In the table that follows, 7 crystals of three elements are listed together with their effective electron mass, density, volume per atom and effective hole mass, as calculated with r2SCAN in the unnamed plane-wave code.

| crystal | structure | electron mass (mₑ) | density (g/cm³) | volume per atom (Å³) | hole mass (mₑ) |
|---|---|---|---|---|---|
| Hf3Ge3N8 | Cc | 0.5 | 7.056 | 14.55 | 1.70 |
| CsSnP | P4/nmm | 1.2 | 3.751 | 41.71 | 1.11 |
| SrSnS2 | P2_1/c | 0.4 | 4.209 | 26.67 | 0.31 |
| AlGaS3 | R-3 | 0.7 | 3.617 | 17.71 | 0.63 |
| YTaO4 | P2/c | 1.7 | 7.531 | 12.27 | 1.89 |
| Mg6Sb3As | R-3m | 0.3 | 3.546 | 27.44 | 0.39 |
| AlIn5N6 | P31m | 0.1 | 6.503 | 14.58 | 0.24 |

The volume per atom tends to be smaller where the density is higher. The tendency does not hold for CsSnP and AlGaS3. Here CsSnP has the higher density (3.751 g/cm³, against 3.617 g/cm³ for AlGaS3), but its volume per atom, 41.71 Å³, is larger than the 17.71 Å³ found for AlGaS3. That CsSnP is denser than AlGaS3, although its atoms occupy more volume, is due to the greater mass of its atoms. On average they weigh 94.2 u, as against 38.6 u in AlGaS3. Of all entries, the density of YTaO4 is the highest, with 7.531 g/cm³. The density of Mg6Sb3As is the lowest, with 3.546 g/cm³.